I calculated the minimum optical phonon frequency and Poisson's ratio of 18 crystals that contain tin with SevenNet-0. The program used was SevenNet. The results are collected in the table.

| crystal | structure | min. optical phonon at Γ (cm⁻¹) | Poisson's ratio |
|---|---|---|---|
| NaLaSn2O6 | P4/mmm | -92.41 | 0.288 |
| ZnSn3Te4 | Pm-3m | -85.34 | 0.311 |
| MoSnS4 | Imma | -60.73 | 0.306 |
| Cu3Ag3Au2Sn4 | P2/m | -48.90 | 0.435 |
| Ge9Sn | R3m | 23.00 | 0.389 |
| Cu2AuSn3 | P6_3/mmc | 30.75 | 0.402 |
| Ag2PdSn | Pm | 31.78 | 0.415 |
| Mg2SnSe3 | P-3m1 | 37.34 | 0.294 |
| Si3GeSn6 | Cm | 39.20 | 0.363 |
| CuSi2SnO6 | C2/c | 41.29 | 0.284 |
| VSn3TeS7 | R3m | 42.06 | 0.306 |
| SiGe8Sn | Cm | 43.71 | 0.372 |
| Mg6CdSn | P4/mmm | 50.52 | 0.418 |
| Sr2HfSnO6 | P4/m | 54.70 | 0.257 |
| In6IrSn2O8 | Fm-3m | 56.48 | 0.403 |
| ZrNiSn | P-62m | 62.78 | 0.407 |
| HfZn2SnO6 | R3 | 78.54 | 0.325 |
| Mg2SnF6 | P-62m | 84.46 | 0.329 |

The Poisson's ratio ranges from 0.257 for Sr2HfSnO6 to 0.435 for Cu3Ag3Au2Sn4. Knowing the Poisson's ratio of a crystal in this table does not help much to guess its minimum optical phonon frequency. Compare NaLaSn2O6 and CuSi2SnO6. Their Poisson's ratio is almost the same, 0.288 and 0.284. Their minimum optical phonon frequency is not, with -92.41 cm⁻¹ for NaLaSn2O6 and 41.29 cm⁻¹ for CuSi2SnO6.

We wrote imaginary phonon frequencies as negative numbers in the table. Any negative value therefore shows an instability. The structure is then not stable in this form. Calculations of this kind do not show whether all of these crystals can be made. Some of them exist only on paper.